## Calculated mean nearest-neighbour distance and minimum direct gap across films with (110) faces

Covered here: 11 films with (110) faces, each with its mean nearest-neighbour distance and minimum direct gap as calculated by PBEsol in ABINIT 10.8.3.

| crystal | crystal structure | film | mean nearest-neighbour distance (Å) | minimum direct gap (eV) |
|---|---|---|---|---|
| Mg3Te2S(110) | – | 12 Å, S at the surface | 2.68 | 0.787 |
| Zn5Se3O2(110) | – | 10 Å, O at the surface | 2.17 | 0.406 |
| Zn2TeSe(110) | – | 8 Å, Te at the surface | 2.43 | 1.642 |
| GaP(110) | zinc blende | 7.7 Å | 2.33 | 1.717 |
| Zn2SeS(110) | – | 8 Å, S at the surface | 2.32 | 1.913 |
| ZnSe(110) | – | 10 Å, Se at the surface | 2.40 | 1.786 |
| Mg3Te2Se(110) | – | 12 Å, Se at the surface | 2.73 | 0.810 |
| Zn2SeO(110) | – | 8 Å, O at the surface | 2.09 | 0.495 |
| Zn5Se3S2(110) | – | 10 Å, S at the surface | 2.34 | 1.755 |
| MgTe(110) | – | 12 Å, Te at the surface | 2.83 | 0.573 |
| AlP(110) | zinc blende | 9.7 Å | 2.34 | 1.221 |

Zn2SeS(110) has the largest minimum direct gap in the table, at 1.913 eV, and Zn5Se3O2(110) the smallest, at 0.406 eV. Here, mean nearest-neighbour distance and minimum direct gap show no consistent connection.